### Crystals of space group Cm: calculated mean nearest-neighbour distance, density and formation energy

For 8 crystals of space group Cm, the mean nearest-neighbour distance, density and formation energy were calculated in VASP 6.6.1 at the r2SCAN level and are listed below. Unlike the other columns, the mean atomic mass is taken from the formula rather than calculated.

| crystal | mean nearest-neighbour distance (Å) | density (g/cm³) | formation energy (eV/atom) | mean atomic mass (u) |
|---|---|---|---|---|
| HfTa6NbC4 | 2.1970 | 13.8 | -0.7194 | 117.1 |
| Ni3AgSn2Sb | 2.5387 | 8.8 | -0.0685 | 91.9 |
| Si4Ge4Sn3Pb | 2.4732 | 5.2 | 0.1326 | 80.5 |
| Co3SiSn3 | 2.3972 | 8.0 | 0.0327 | 80.1 |
| Si7Ge3Pb2 | 2.4290 | 4.9 | 0.2023 | 69.1 |
| Al3Sb2P | 2.5000 | 3.8 | -0.3661 | 59.2 |
| Cu2GeS3 | 2.2399 | 4.4 | -0.3325 | 49.3 |
| ZrHfTi2Si8 | 2.5222 | 5.3 | -0.5679 | 49.2 |

Mean nearest-neighbour distance and mean atomic mass do not appear to be related in any clear way here. Mean nearest-neighbour distance ranges from 2.1970 Å for HfTa6NbC4 up to 2.5387 Å for Ni3AgSn2Sb.